Calculated change in volume per atom and density of states near the Fermi level for point defects in crystals that contain bismuth

For 13 point defects in crystals that contain bismuth I computed the change in volume per atom and density of states near the Fermi level with r2SCAN in GPAW, and the results are collected in the table below.

| crystal | crystal structure | defect | change in volume (%) | DOS within 0.4 eV of the Fermi level (states/eV per atom) |
|---|---|---|---|---|
| LuBi | rock salt | 25% Si | -5.469 | 0.31 |
| PdBi | NiAs type | 25% Sb | -2.216 | 0.45 |
| Ba2Pd4BiAs3 | I4mm | 25% Cu | -1.353 | 0.30 |
| PtBiTe | P2_13 | 25% W | -1.242 | 0.62 |
| InAu2Bi | P-6m2 | 25% Ag | -1.177 | 0.34 |
| PtBiSb | R3 | 25% In | -0.999 | 0.41 |
| PtBi2 | P31m | 16.7% Pb | -0.508 | 0.39 |
| BaBiO3 | C2/m | 16.7% C | 0.025 | 0.34 |
| Ba2Bi | I4/mmm | 25% Sn | 0.212 | 0.40 |
| TaBiSN2 | P-6m2 | 25% Pb | 0.670 | 0.22 |
| In2Au2BiSb | P-4m2 | 25% Sn | 0.828 | 0.40 |
| In2Pd2Bi | P3m1 | 25% Pb | 2.737 | 0.42 |
| Ga2InBi2Sb | P3m1 | Pb-doped, cell of 24 atoms | 3.223 | 0.14 |

Pb-doped Ga2InBi2Sb has the largest change in volume per atom in the table at 3.223 %, while LuBi with 25% Si has the smallest at -5.469 %. Sorting by density of states near the Fermi level tells little about the change in volume per atom here, as the two do not appear to be related. The mean change in volume per atom is 1.403 % over the 4 crystals that contain indium and -1.209 % over the others.